### Volume per atom and density of crystals of two elements, calculated values

Here are the calculated volume per atom and density for 7 crystals of two elements, obtained with r2SCAN+D4 in GPAW 26.7.0. The mean atomic masses are taken from the formulas and were not calculated.

| crystal | structure | volume per atom (Å³) | density (g/cm³) | mean atomic mass (u) |
|---|---|---|---|---|
| AuSn | NiAs type | 22.98 | 11.41 | 158 |
| InPd | rock salt | 19.86 | 9.25 | 111 |
| BaCu | rock salt | 35.60 | 4.68 | 100 |
| SbAs | R3m | 25.89 | 6.31 | 98 |
| CdSe | wurtzite | 28.47 | 5.58 | 96 |
| SnSe2 | CdI2 type | 26.69 | 5.74 | 92 |
| CuO | WC type | 9.32 | 7.09 | 40 |

BaCu has the largest volume per atom in the table (35.60 Å³). The smallest volume per atom belongs to CuO (9.32 Å³). In most cases, the crystal with the higher density has the smaller volume per atom. An exception is AuSn: its density is higher than that of CuO (11.41 g/cm³ against 7.09 g/cm³), yet its volume per atom is larger (22.98 Å³ against 9.32 Å³). The mean atomic mass is 158 u for AuSn and 40 u for CuO. That difference explains why AuSn is the denser crystal despite its larger volume per atom, since density is mean atomic mass divided by volume per atom.